# Record of maximum atomic spin moment and maximum gap near the Fermi level for niobium-doped crystals

The table below lists the maximum atomic spin moment and maximum gap near the Fermi level of 10 niobium-doped crystals, all calculated with HSE06 in VASP. The calculations started from structures already relaxed with r2SCAN.

| crystal | crystal structure | defect | max. spin moment of an atom (μB) | max. gap near the Fermi level (eV) |
|---|---|---|---|---|
| Si | diamond | Nb-doped, cell of 32 atoms | 0.633 | 0.352 |
| Cu2ZnSnS4 | I-42m | Nb-doped, cell of 32 atoms | 0.752 | 0.800 |
| GaCuSe2 | I-42d | Nb-doped, cell of 40 atoms | 1.435 | 1.124 |
| HfWO5 | Cc | Nb-doped, cell of 28 atoms | 0.677 | 1.920 |
| Si3N4 | P6_3/m | Nb-doped, cell of 42 atoms | 0.703 | 2.055 |
| GeO2 | rutile | Nb-doped, cell of 24 atoms | 0.774 | 2.131 |
| HfTiO4 | P2_12_12 | Nb-doped, cell of 24 atoms | 0.661 | 3.462 |
| TiNiO3 | R-3 | Nb-doped, cell of 40 atoms | 1.709 | 3.601 |
| Zr3TiO8 | P-43m | Nb-doped, cell of 48 atoms | 0.775 | 3.796 |
| TiSiO4 | F-43m | Nb-doped, cell of 24 atoms | 0.662 | 5.255 |

- At the top of the range for maximum gap near the Fermi level stood Nb-doped TiSiO4 with 5.255 eV, and at the bottom stood Nb-doped Si with 0.352 eV.
- No clear tendency linked the maximum atomic spin moment to the maximum gap near the Fermi level among these crystals.
- The mean maximum gap near the Fermi level was 4.029 eV among the 4 crystals that contain titanium and 1.397 eV among the rest.